### A table of distance to the site's neighbours and maximum gap near the Fermi level for point defects in crystals that contain gallium

The table below lists the distance to the site's neighbours and maximum gap near the Fermi level of 9 point defects in crystals that contain gallium, all calculated with PBEsol in VASP.

| crystal | crystal structure | defect | mean distance to neighbours (Å) | max. gap near the Fermi level (eV) |
|---|---|---|---|---|
| Al3GaO6 | R3 | 8.33% Si | 1.828 | 4.3 |
| Al3GaB2N6 | Cm | Zn-doped, cell of 36 atoms | 1.965 | 3.8 |
| MgAlGaO4 | Imma | Cu-doped, cell of 28 atoms | 1.964 | 2.5 |
| GaAlN2 | P3m1 | Si-doped, cell of 48 atoms | 1.801 | 2.3 |
| ScGaInN3 | P3m1 | 3.7% O | 2.275 | 1.6 |
| AlGa3P4 | P-43m | Si-doped, cell of 32 atoms | 2.275 | 1.4 |
| AlGaIn2O6 | Cm | Sn-doped, cell of 30 atoms | 2.016 | 1.1 |
| Ga2HgSe4 | I-4 | Al-doped, cell of 35 atoms | 2.415 | 1.0 |
| GaP | wurtzite | 25% Cd | 2.518 | 0.7 |

The distance to the site's neighbours ranges from 1.801 Å for Si-doped GaAlN2 up to 2.518 Å for GaP with 25% Cd. If you sort the table by maximum gap near the Fermi level, you will find that a larger maximum gap near the Fermi level generally means a smaller distance to the site's neighbours. One exception is worth pointing out: Zn-doped Al3GaB2N6 has a larger maximum gap near the Fermi level than Si-doped GaAlN2 (3.8 eV against 2.3 eV), but its distance to the site's neighbours is larger, 1.965 Å compared with 1.801 Å. Averaged over the 6 crystals that contain aluminium, the distance to the site's neighbours is 1.975 Å. For the remaining crystals the average is 2.403 Å.